What follows is a table of 9 crystals of space group P-4m2 that contain phosphorus. The bulk modulus, Poisson's ratio, shear modulus and maximum zone-centre phonon frequency without LO shift in it were calculated at the PBE level with VASP.

| crystal | bulk modulus (GPa) | Poisson's ratio | shear modulus (GPa) | max. phonon at Γ, no LO shift (cm⁻¹) |
|---|---|---|---|---|
| AlBP2 | 110 | 0.220 | 75.7 | 656.5 |
| Al4AsP3 | 79 | 0.259 | 45.2 | 450.5 |
| Al2GaInP4 | 75 | 0.260 | 43.0 | 442.7 |
| AlInP2 | 71 | 0.271 | 38.1 | 398.7 |
| GaInP2 | 67 | 0.255 | 39.0 | 325.6 |
| Al2SbP | 63 | 0.259 | 36.1 | 371.2 |
| InAuP2 | 63 | 0.338 | 22.8 | 332.2 |
| In2AsP | 54 | 0.279 | 27.6 | 278.5 |
| In2SbP | 46 | 0.280 | 23.6 | 264.7 |

Of all the entries, InAuP2 has the lowest shear modulus (22.8 GPa), while AlBP2 has the highest (75.7 GPa). On the whole, bulk modulus and shear modulus rise together here. Where the bulk modulus is higher, the shear modulus is usually higher as well. Compare InAuP2 with In2AsP. Although InAuP2 has the higher bulk modulus, 63 GPa against 54 GPa, its shear modulus of 22.8 GPa is lower than that of In2AsP, 27.6 GPa.